Calculated density and volume per atom of crystals that contain strontium

For 9 crystals that contain strontium, we calculated the density and volume per atom with SevenNet-0, using SevenNet 0.13.0. The results are collected in the table below. The mean atomic mass in the table is not a result of the calculations but follows directly from the formula.

| crystal | structure | density (g/cm³) | volume per atom (Å³) | mean atomic mass (u) |
|---|---|---|---|---|
| Sr2TaGaO6 | I4/m | 6.846 | 12.66 | 52.19 |
| Sr2NiTeO6 | P4/mcc | 5.816 | 13.06 | 45.75 |
| Sr2ZrTiO6 | Fm-3m | 5.063 | 13.46 | 41.03 |
| BaSrNb2O6 | P4/mmm | 6.008 | 14.01 | 50.68 |
| Sr2ZrHfO6 | Pmm2 | 6.169 | 14.56 | 54.09 |
| Sr2ZrPbO6 | Amm2 | 6.151 | 15.38 | 56.97 |
| BaSrO4 | C2/m | 3.998 | 20.00 | 48.16 |
| Sr2SbF | P4/mmm | 4.367 | 30.04 | 79.00 |
| Sr4BiSb | I4mm | 4.818 | 39.13 | 113.54 |

In general, the mean atomic mass is higher where the volume per atom is larger, with some exceptions. Compared with Sr2TaGaO6, Sr2ZrTiO6 has a larger volume per atom (13.46 Å³ versus 12.66 Å³) but a mean atomic mass that is lower (41.03 u versus 52.19 u), contrary to the general tendency. The same kind of deviation appears for BaSrO4 relative to Sr2ZrHfO6, since BaSrO4 combines a larger volume per atom (20.00 Å³, compared with 14.56 Å³) with a lower mean atomic mass (48.16 u, compared with 54.09 u). Among these crystals, Sr4BiSb has the largest volume per atom, 39.13 Å³, and Sr2TaGaO6 the smallest, 12.66 Å³.